Using UPET at the PET-OMAD-S level, we obtain the elastic constant C11, density and elastic constant C44 for 15 crystals of space group P3m1 that contain tin. The table below summarizes them.

| crystal | C11 (GPa) | density (g/cm³) | C44 (GPa) |
|---|---|---|---|
| CaSn2BiAs | 50.31 | 6.3 | 12.1 |
| Si2Sn3Pb3 | 60.89 | 6.5 | 12.8 |
| GeSn4C | 69.70 | 6.0 | 16.9 |
| GeSn | 79.91 | 5.5 | 19.8 |
| Ge4SnPb | 79.98 | 6.2 | 19.8 |
| Si5Ge4Sn3 | 108.02 | 4.5 | 25.5 |
| Si2Ge4SnPb | 96.97 | 5.5 | 25.7 |
| SiGe4Sn | 108.59 | 5.0 | 27.8 |
| Si2Sn | 113.52 | 4.0 | 28.6 |
| CuAuSnBi | 103.81 | 11.3 | 28.7 |
| GeSn2Se2S | 79.62 | 5.8 | 29.6 |
| Si7Sn | 136.90 | 3.0 | 31.6 |
| GeSn2C | 103.40 | 6.2 | 32.5 |
| MgSnN2 | 221.51 | 5.1 | 49.8 |
| Si5Ge2SnC4 | 200.19 | 4.4 | 58.5 |

On the whole, the density falls as the elastic constant C11 rises, although the trend admits exceptions. One exception concerns CuAuSnBi and GeSn4C: CuAuSnBi has the higher elastic constant C11, 103.81 GPa compared with 69.70 GPa, but its density, 11.3 g/cm³, is higher than the 6.0 g/cm³ of GeSn4C. A mean density of 4.7 g/cm³ characterizes the 7 crystals that contain silicon, compared with 6.5 g/cm³ for the others. Among these crystals, CuAuSnBi has the highest density, 11.3 g/cm³, and Si7Sn the lowest, 3.0 g/cm³.